# Formation energy and density for a set of crystals of space group I4/mmm that contain tungsten

Below are 8 crystals of space group I4/mmm that contain tungsten with their formation energy and density, as calculated using the unnamed plane-wave code with HSE06. Mean atomic mass in the table comes from the chemical formula, not from the calculations.

| crystal | formation energy (eV/atom) | mean atomic mass (u) | density (g/cm³) |
|---|---|---|---|
| Cu8W | 0.25 | 76.91 | 10.2 |
| Ni8W | 0.14 | 72.60 | 11.0 |
| V2W | -0.05 | 95.24 | 11.4 |
| W2Mo3 | 0.00 | 131.11 | 14.0 |
| Ti2TaW5 | 0.04 | 149.49 | 15.5 |
| TaNb2W5 | -0.07 | 160.75 | 16.3 |
| TaW5Mo2 | -0.06 | 161.51 | 16.9 |
| Pt2W | -0.27 | 191.33 | 20.7 |

The highest formation energy in the table belongs to Cu8W (0.25 eV/atom), the lowest to Pt2W (-0.27 eV/atom). Where formation energy is higher, density is usually lower. Against the tendency, Ti2TaW5 shows a higher formation energy than V2W (0.04 eV/atom vs. -0.05 eV/atom), while its density is higher (15.5 g/cm³ vs. 11.4 g/cm³).